# Exercise: minimum direct gaps for a set of crystals that contain gallium

The values in the table were not taken from experiment but calculated with PW91 in Quantum ESPRESSO: they gave the minimum direct gaps of 17 crystals that contain gallium. All crystal structures had been relaxed beforehand with PBEsol. The mean atomic mass needed no calculation of the kind described above, since it followed from the formula alone.

```
crystal     structure  mean atomic mass (u)  minimum direct gap (eV)
Ga2AsP            R3m                    61                    0.962
ScGaN2           P3m1                    36                    2.336
AlGaIn2N4         I-4                    48                    0.971
AlGaO3            R3c                    29                    4.065
GaF3             R-3c                    32                    5.117
Al2GaAs2P          Cm                    51                    1.615
YGaIn2N4          I-4                    56                    1.293
Al2GaAs2P       I-4m2                    51                    1.402
GaInN2           P3m1                    53                    0.383
Al2GaAs3         Imm2                    58                    1.384
ZnGa2O4        spinel                    38                    2.778
Al2GaP3          Imm2                    36                    1.921
Y3Sc2GaN6        P3m1                    43                    0.932
GaInO3             R3                    47                    1.838
Al2GaSb3         Imm2                    81                    0.888
GaAl3As4         Amm2                    56                    1.113
Al2GaSbAs2      I-4m2                    66                    0.898
```

- The table showed a tendency for the minimum direct gap to be smaller in crystals whose mean atomic mass was higher.
- Comparing Al2GaAs3 with Y3Sc2GaN6 gave a counterexample. The mean atomic mass of Al2GaAs3, 58 u, was higher than that of Y3Sc2GaN6, 43 u, whereas its minimum direct gap, 1.384 eV, was larger than the 0.932 eV found for Y3Sc2GaN6.
- Reading down the column, we found the largest minimum direct gap for GaF3 (5.117 eV) and the smallest minimum direct gap for GaInN2 (0.383 eV).

It should be kept in mind that calculations like these do not show whether all of these crystals can be made. Some exist only on paper.